Computed mean nearest-neighbour distance and density for crystals that contain cobalt

For 10 crystals that contain cobalt, we calculated the mean nearest-neighbour distance and density with r2SCAN+rVV10, using the unnamed code, and the results are collected in the table below. The mean atomic mass is included for reference and is obtained from the formula alone, not from the calculations.

```
crystal  structure  mean atomic mass (u)  mean nearest-neighbour distance (Å)  density (g/cm³)
CoNiO2        R-3m                    37                                1.825            6.660
Co4BC         Fdd2                    43                                1.881            7.974
NaCoO2        R-3m                    28                                2.020            5.150
Co3InN       Pm-3m                    61                                2.063            9.178
CoNiSi4       R-3m                    38                                2.287            5.057
Fe2CoNi       Imm2                    57                                2.408            8.492
Al2CoCu     P4/mmm                    44                                2.473            6.115
VCoCu         Imm2                    58                                2.477            8.517
TaCo2Ir     P4/mmm                   123                                2.616           16.026
CoSn2       I4/mcm                    99                                2.703            9.220
```

The highest density in the table belongs to TaCo2Ir (16.026 g/cm³), and the lowest belongs to CoNiSi4 (5.057 g/cm³). As a rule, though not without exceptions, a higher mean atomic mass goes along with a higher density in this set. The trend does not hold for CoNiSi4 and CoNiO2. Although the mean atomic mass of CoNiSi4, 38 u, is higher than that of CoNiO2, 37 u, its density is lower, at 5.057 g/cm³ against 6.660 g/cm³. Although the atoms of CoNiSi4 are heavier, it is the less dense of the two, because they take up more room, with a volume per atom of 12.59 Å³ against 9.33 Å³ for CoNiO2.